Using r2SCAN+D3(BJ)-ATM in the unnamed plane-wave code, minimum optical phonon frequency and volume per atom were calculated for 10 crystals that contain niobium, and the table gives the results.

```json
[
  {"crystal": "NbAlO4", "structure": "Pbcn", "min. optical phonon at Γ (cm⁻¹)": 93.40, "volume per atom (Å³)": 10.0},
  {"crystal": "Sr2ScNbO6", "structure": "Fm-3m", "min. optical phonon at Γ (cm⁻¹)": -153.55, "volume per atom (Å³)": 13.2},
  {"crystal": "K2TaNbO6", "structure": "Fm-3m", "min. optical phonon at Γ (cm⁻¹)": -127.72, "volume per atom (Å³)": 12.7},
  {"crystal": "Sr2NbAlO6", "structure": "Fm-3m", "min. optical phonon at Γ (cm⁻¹)": 40.76, "volume per atom (Å³)": 11.7},
  {"crystal": "Sr2NbGaO6", "structure": "Fm-3m", "min. optical phonon at Γ (cm⁻¹)": -97.15, "volume per atom (Å³)": 12.2},
  {"crystal": "NbPO4", "structure": "Cmcm", "min. optical phonon at Γ (cm⁻¹)": -318.68, "volume per atom (Å³)": 10.9},
  {"crystal": "NbMoS4", "structure": "P-6m2", "min. optical phonon at Γ (cm⁻¹)": 26.10, "volume per atom (Å³)": 18.9},
  {"crystal": "Sr2LaNbO6", "structure": "Fm-3m", "min. optical phonon at Γ (cm⁻¹)": -211.72, "volume per atom (Å³)": 15.8},
  {"crystal": "KNbO3", "structure": "R3m", "min. optical phonon at Γ (cm⁻¹)": 187.56, "volume per atom (Å³)": 12.9},
  {"crystal": "CsKNb2O6", "structure": "R3m", "min. optical phonon at Γ (cm⁻¹)": 145.18, "volume per atom (Å³)": 14.0}
]
```

KNbO3 shows the highest minimum optical phonon frequency here (187.56 cm⁻¹), NbPO4 the lowest (-318.68 cm⁻¹). Across the table, the volume per atom and the minimum optical phonon frequency vary without a clear connection. Where the table gives a phonon frequency below zero, that frequency is in fact imaginary, so the structure cannot be stable in this form.